## Table of effective electron mass, minimum direct gap and effective hole mass for crystals that contain carbon

This table holds calculated effective electron mass, minimum direct gap and effective hole mass for 19 crystals that contain carbon. The method was PBEsol, run in VASP 6.6.1.

```
crystal,structure,electron mass (mₑ),minimum direct gap (eV),hole mass (mₑ)
ZnCdC4S4N4,I-4,2.485,3.696,4.0
NaCSN,Pbcm,1.245,4.129,2.7
CaC2,I4/mmm,0.431,2.167,2.4
Cs2CO3,P6_3/mcm,0.584,3.401,1.9
KAsCO,R3m,0.666,3.132,1.3
CO2,Fddd,0.595,5.373,1.2
ScInC3N6,R3c,1.014,2.697,1.2
CaMgC2N4,C2/m,0.661,4.187,1.1
Na2Zn2CS,P4mm,0.157,0.984,0.9
Al4C3,R-3m,0.340,1.921,0.7
CaScGaC2,P-4m2,1.151,0.589,0.7
Si7SnC8,F-43m,0.378,1.346,0.7
Si7GeC8,P3m1,0.356,3.225,0.6
Si8GeSnC10,Pm,0.324,1.000,0.6
Ge5PbC6,P3m1,0.402,1.072,0.5
Si3C5,P-43m,0.580,1.264,0.5
CdSiCS,P3m1,0.308,0.756,0.4
SiSnC2,R3m,0.313,2.110,0.4
Si9C,I-4,0.258,0.982,0.4
```

Averaged over the 4 crystals that contain nitrogen, the effective hole mass is 2.2 mₑ. Averaged over the others, it is 0.9 mₑ. In most pairs of crystals, the one with the larger effective electron mass also has the larger effective hole mass. Check CaScGaC2 and CaC2 for yourself. CaScGaC2 has the larger effective electron mass (1.151 mₑ, against 0.431 mₑ for CaC2), yet its effective hole mass (0.7 mₑ) is smaller than that of CaC2 (2.4 mₑ).